Crystals that contain iron: mean nearest-neighbour distance and elastic constant C33

The table below lists the mean nearest-neighbour distance and elastic constant C33 of 7 crystals that contain iron, all calculated with PET-OMat-S in UPET.

| crystal | structure | mean nearest-neighbour distance (Å) | C33 (GPa) |
|---|---|---|---|
| Fe2PdPt5 | I4/mmm | 2.7584 | 265 |
| Fe2Pd5Pt | P4/mmm | 2.7437 | 205 |
| Fe2TeSe | P-3m1 | 2.5404 | 115 |
| FeCo4Ni4 | I4/mmm | 2.4764 | 238 |
| Fe4W | I4/m | 2.4517 | 191 |
| Fe4Si3Sn | R3 | 2.3401 | 267 |
| Sc2AlFeO6 | R-3 | 1.9668 | 243 |

The mean nearest-neighbour distance ranges from 1.9668 Å for Sc2AlFeO6 to 2.7584 Å for Fe2PdPt5. If the crystals are sorted by elastic constant C33, their mean nearest-neighbour distance shows no clear pattern.